The following table presents calculated values of the substitution energy and density of states near the Fermi level for 16 lead-doped crystals. The calculations were performed in GPAW with PBEsol.

```
crystal   crystal structure                      defect  substitution energy (eV)  DOS within 0.4 eV of the Fermi level (states/eV per atom)
InAgSe2                R-3m  Pb-doped, cell of 28 atoms                       0.1                                                       0.35
NiBi              NiAs type  Pb-doped, cell of 32 atoms                       0.2                                                       0.60
LiBi                 P4/mmm  Pb-doped, cell of 32 atoms                       0.2                                                       0.33
InAgAu         half-Heusler  Pb-doped, cell of 24 atoms                       0.4                                                       0.37
Nb2SnC             P6_3/mmc  Pb-doped, cell of 32 atoms                       0.7                                                       0.49
In3Ni2                P-3m1  Pb-doped, cell of 30 atoms                       0.7                                                       0.34
GaInSbAs               P3m1  Pb-doped, cell of 36 atoms                       0.8                                                       0.18
Zr10Sn7               P-31m  Pb-doped, cell of 34 atoms                       0.8                                                       0.66
GaIn2Sb3               P3m1  Pb-doped, cell of 24 atoms                       0.9                                                       0.13
Ti3Sb                 Pm-3n  Pb-doped, cell of 32 atoms                       1.2                                                       1.46
La4Sb3                I-43d  Pb-doped, cell of 28 atoms                       1.2                                                       0.90
AlInTe3                 R-3  Pb-doped, cell of 30 atoms                       1.3                                                       0.20
Al                   I4/mmm  Pb-doped, cell of 36 atoms                       1.3                                                       0.43
AlBSb2                  R3m  Pb-doped, cell of 28 atoms                       1.6                                                       0.19
Al3Co            Cu3Au type  Pb-doped, cell of 32 atoms                       2.6                                                       0.46
HfTiN                  Cmmm  Pb-doped, cell of 24 atoms                       4.6                                                       0.52
```

The density of states near the Fermi level does not appear to follow the substitution energy in any consistent way across this set of crystals. Separating the 6 crystals that contain indium from the remainder gives mean values of the density of states near the Fermi level of 0.26 states/eV per atom and 0.60 states/eV per atom, respectively. The density of states near the Fermi level ranges from 0.13 states/eV per atom for Pb-doped GaIn2Sb3 to 1.46 states/eV per atom for Pb-doped Ti3Sb. The defects considered are neutral. Their energies are given for atoms exchanged with the pure elements.